The minimum direct gap and volume per atom listed here for 11 crystals that contain zinc are calculated values. We obtained them with r2SCAN in VASP 6.6.1.

```
crystal,minimum direct gap (eV),volume per atom (Å³)
Zn4CdSe3S2 (I-4m2),1.783,22.503
MgZn4CdO6 (P2/m),1.646,10.305
Zn2CdO3 (Cm),0.662,13.247
Zn7Te5SeS (Cm),1.493,26.246
Zn2SiGeAs4 (Pc),1.099,22.029
K4ZnAs2 (R-3m),1.185,36.430
Zn3SeS2 (I-4m2),2.328,20.569
Mg4ZnHgAs4 (P3m1),0.539,20.836
ZnPbSeS (Pmm2),1.773,28.247
Zn3P2 (P4_2/nmc),0.697,18.262
ZrZnCu2Se4 (I-42m),1.003,23.109
```

- The volume per atom ranges from 10.305 Å³ for MgZn4CdO6 to 36.430 Å³ for K4ZnAs2.
- In this table the volume per atom and the minimum direct gap show no clear relation.
- The 3 crystals that contain cadmium have a mean volume per atom of 15.352 Å³. The others have a mean of 24.466 Å³.